We calculate the minimum direct gap, density, formation energy and volume per atom of 15 crystals that contain arsenic with LDA in CP2K, and the following table reports the results.

| crystal | structure | minimum direct gap (eV) | density (g/cm³) | formation energy (eV/atom) | volume per atom (Å³) |
|---|---|---|---|---|---|
| Al4AsP3 | Amm2 | 1.3 | 2.784 | -0.597 | 20.6 |
| Ga3AsN2 | Cmc2_1 | 1.4 | 6.127 | -0.487 | 14.1 |
| Sb2AsI2Cl | Pmc2_1 | 0.7 | 5.635 | -0.458 | 29.8 |
| Al3Ga5As8 | Cm | 0.8 | 4.799 | -0.391 | 22.3 |
| AlInAsP | Pm | 0.9 | 4.364 | -0.361 | 23.6 |
| AlGa2InAs2P2 | Pm | 0.9 | 4.612 | -0.350 | 22.2 |
| Al2SbAs | Pmn2_1 | 0.9 | 4.129 | -0.326 | 25.2 |
| GaAs | wurtzite | 0.4 | 5.411 | -0.320 | 22.2 |
| B3AsP2 | P3m1 | 2.7 | 3.924 | -0.315 | 11.9 |
| Al2In5As5P2 | R3m | 0.2 | 4.993 | -0.278 | 25.3 |
| AlGaSbAs | I2_12_12_1 | 0.8 | 4.866 | -0.277 | 25.0 |
| Al5Sb4As | R3m | 0.5 | 4.263 | -0.236 | 27.1 |
| AlGa5Sb5As | Pmm2 | 0.2 | 5.454 | -0.184 | 26.9 |
| SbAsTe2Se | R3m | 0.3 | 6.438 | -0.118 | 27.4 |
| GaB3As2N2 | Pmm2 | 1.1 | 4.399 | 0.030 | 13.2 |

Crystals with a larger volume per atom mostly have a smaller minimum direct gap. Compare Al2SbAs with GaAs. The volume per atom of Al2SbAs is larger (25.2 Å³ against 22.2 Å³), while its minimum direct gap is larger (0.9 eV against 0.4 eV).

A mean volume per atom of 26.9 Å³ characterizes the 6 crystals that contain antimony, compared with 19.5 Å³ for the others. For the volume per atom, Sb2AsI2Cl marks the upper end of the table at 29.8 Å³, and B3AsP2 marks the lower end at 11.9 Å³.